## Point defects in crystals that contain nickel: density of states near the Fermi level and defect formation energy

Here you will find 13 point defects in crystals that contain nickel with their density of states near the Fermi level and defect formation energy, each value calculated using PBEsol as implemented in VASP 6.6.1.

```
crystal     crystal structure                                                       defect  DOS within 0.4 eV of the Fermi level (states/eV per atom)  defect formation energy (eV)
NiSi2                fluorite                             C interstitial, cell of 25 atoms                                                      0.275                         3.765
Ni3Pt3Sb2               P-4m2         Sb vacancy (next to 8 Ni and 4 Pt), cell of 31 atoms                                                      0.760                         1.381
AlNiCu2                 F-43m                                 Ni vacancy, cell of 31 atoms                                                      0.384                         0.956
NiS                       R3m                           Ni-on-S antisite, cell of 30 atoms                                                      0.589                         1.295
TiNiSi4                  R-3m                                 Ti vacancy, cell of 23 atoms                                                      0.327                         2.702
Ni4As3Se5                  R3  As-on-Ni antisite (next to 3 As and 3 Se), cell of 24 atoms                                                      0.501                         1.708
ScNi2             cubic Laves                          Ni-on-Sc antisite, cell of 24 atoms                                                      0.828                        −0.602
FeNiB                    Ima2                          Ni-on-Fe antisite, cell of 24 atoms                                                      0.781                        −0.112
Al7Ni                    C2/m                          Al-on-Ni antisite, cell of 32 atoms                                                      0.412                         0.988
Al6CoNiCu2               P3m1   Al vacancy (next to 6 Al, 3 Co and 3 Cu), cell of 29 atoms                                                      0.318                         2.884
Al2CoNi                  Pmma                          Al-on-Ni antisite, cell of 32 atoms                                                      0.483                         1.588
Fe2Ni                    Immm                             N interstitial, cell of 28 atoms                                                      1.068                        −0.420
HfCoNiSi2               I-4m2                          Si-on-Co antisite, cell of 25 atoms                                                      0.559                         1.486
```

The defect formation energy spans a range from −0.602 eV for the Ni-on-Sc antisite in ScNi2 up to 3.765 eV for the C interstitial in NiSi2, which mark the lowest and highest values in the set. There is a general tendency for a higher defect formation energy to go with a lower density of states near the Fermi level. Do not expect it to hold for every pair.

The Si-on-Co antisite in HfCoNiSi2 runs against this trend. Its defect formation energy is higher than that of the Ni vacancy in AlNiCu2 (1.486 eV against 0.956 eV), yet its density of states near the Fermi level is higher (0.559 states/eV per atom against 0.384 states/eV per atom). The Sb vacancy in Ni3Pt3Sb2 is another exception. Its defect formation energy is higher than that of the Al-on-Ni antisite in Al7Ni (1.381 eV against 0.988 eV), yet its density of states near the Fermi level, at 0.760 states/eV per atom, is higher than the 0.412 states/eV per atom of the Al-on-Ni antisite in Al7Ni. If you separate out the 3 crystals that contain silicon, their mean defect formation energy comes to 2.651 eV. The remaining crystals have a mean of 0.967 eV. Only neutral defects are considered, and the energies assume atoms are exchanged with the pure elements.